**Crystals that contain barium: calculated density, isotopically pure lattice thermal conductivity at 300 K and volume per atom**

This table collects PET-MAD-S 1.6 results for the density, isotopically pure lattice thermal conductivity at 300 K and volume per atom of 6 crystals that contain barium. I performed the calculations with UPET.

```
crystal    structure  density (g/cm³)  lattice thermal conductivity at 300 K, single isotopes (W/(m K))  volume per atom (Å³)
BaTe       rock salt             5.04                                                              8.26                 43.68
BaMg2Bi2       P-3m1             5.79                                                              4.90                 34.61
BaLiBi         P-6m2             5.78                                                              3.75                 33.85
BaCd2As2       P-3m1             6.14                                                              3.09                 27.68
BaLiAs         P-6m2             4.45                                                              3.58                 27.26
Ba2AgClO2       R-3m             4.77                                                              3.07                 26.10
```

A higher isotopically pure lattice thermal conductivity at 300 K mostly goes along with a larger volume per atom in this set. An exception is found for BaLiAs and BaCd2As2: the isotopically pure lattice thermal conductivity at 300 K of BaLiAs is higher (3.58 W/(m K) against 3.09 W/(m K)), yet its volume per atom is smaller (27.26 Å³ against 27.68 Å³). The volume per atom ranges from 26.10 Å³ for Ba2AgClO2 to 43.68 Å³ for BaTe.